This entry collects maximum shift of a host atom, defect formation energy and outward shift of the neighbours for 11 point defects in crystals that contain tantalum. None of the values is measured: I calculated all of them in VASP with PBEsol.

```
crystal   crystal structure                                                                defect  max. shift of a host atom (Å)  defect formation energy (eV)  mean outward shift of neighbours (Å)
Ta3SnS6            P6_3/mcm                                    Sn-on-S antisite, cell of 40 atoms                           0.30                          3.33                                   0.1
TaNbP2                   Pc                      Ta-on-P antisite (site 2 of 2), cell of 32 atoms                           0.29                          5.67                                   0.1
TaInO4                 P2/c                                          In vacancy, cell of 23 atoms                           0.33                          9.45                                   0.1
TaMnB4                  R3m  Mn vacancy, +1% biaxial strain in the (0001) plane, cell of 23 atoms                           0.07                          2.88                                   0.0
TaIr3            Cu3Au type                                          Ta vacancy, cell of 31 atoms                           0.02                          2.58                                   0.0
Ba4Ta2O9             P6_3/m                            Ba vacancy (site 1 of 3), cell of 29 atoms                           0.23                          9.15                                   0.1
TaCrO4                 Cmmm                   O vacancy (next to 2 Cr and 1 Ta), cell of 23 atoms                           0.28                          5.12                                   0.1
TaWMoSi6                 Cm      W-on-Si antisite (next to 2 Mo, 5 Si and 3 Ta), cell of 27 atoms                           0.04                          3.12                                   0.0
TaNbV2O8               Cmm2                             V vacancy (site 2 of 2), cell of 23 atoms                           0.26                          3.51                                   0.2
TaSi2                P6_222                            Si vacancy (site 1 of 2), cell of 26 atoms                           0.12                          2.52                                   0.0
ScTaB4                 Pmmm                                          Sc vacancy, cell of 23 atoms                           0.03                          5.10                                   0.0
```

I see a general tendency for the outward shift of the neighbours to be larger in crystals whose defect formation energy is higher. The Ta-on-P antisite in TaNbP2 has a higher defect formation energy than the V vacancy in TaNbV2O8 (5.67 eV against 3.51 eV), yet its outward shift of the neighbours is smaller: 0.1 Å against 0.2 Å. A mean defect formation energy of 6.81 eV for the 4 crystals that contain oxygen stands against a mean of 3.60 eV for all others. Defect energies in this entry are for neutral defects whose atoms are exchanged with the pure elements.